Table of electron affinity and band gap for films that contain oxygen

All values in the table below are results of calculations with LAK in VASP 6.6.1. They give the electron affinity and band gap of 16 films that contain oxygen. All calculations use structures relaxed beforehand with PBE.

```
crystal          crystal structure                     film  electron affinity (eV)  band gap (eV)
Ag2CO3(001)                 P2_1/m                   15.0 Å                    5.25          1.174
ZnSnO3(100)                   C2/m                   18.9 Å                    5.20          1.177
Lu2SeO2(0001)                    –  12 Å, Se at the surface                    4.76          1.523
Ag2O(111)                    Pn-3m                    5.6 Å                    4.70          0.845
GdVO4(110)                I4_1/amd                    7.7 Å                    4.68          3.061
SiO2(100)                   Pna2_1                   10.3 Å                    4.62          2.650
KSeClO3(001)                     –   7 Å, Se at the surface                    4.43          1.603
NbNO(110)                   I4_1md                    8.4 Å                    4.40          2.154
ZrTiO4(010)               P2_12_12                   10.3 Å                    3.78          3.333
HfTiO4(010)                 P2_1/m                    7.3 Å                    3.78          4.017
Mg2TiSnO6(0001)                  –   9 Å, Sn at the surface                    3.42          2.541
AlGaO3(100)                   C2/m                   17.7 Å                    3.40          3.848
Bi2SeO2(101)                I4/mmm                   11.2 Å                    2.84          1.901
MgO(110)                 rock salt                    9.0 Å                    2.51          2.459
LiAlO2(001)               P4_12_12                    9.4 Å                    2.30          4.364
Mg2SO(110)                  P4/mmm                   19.4 Å                    1.99          3.869
```

The band gap ranges from 0.845 eV for Ag2O(111) to 4.364 eV for LiAlO2(001). Crystals with a larger band gap tend to have a smaller electron affinity. The tendency does not hold for GdVO4(110) and Bi2SeO2(101). With a band gap of 3.061 eV, GdVO4(110) exceeds Bi2SeO2(101) (1.901 eV), but the electron affinity of GdVO4(110), 4.68 eV, is larger than that of Bi2SeO2(101), 2.84 eV. The mean band gap is 1.676 eV over the 3 crystals that contain selenium and 2.730 eV over the remaining ones.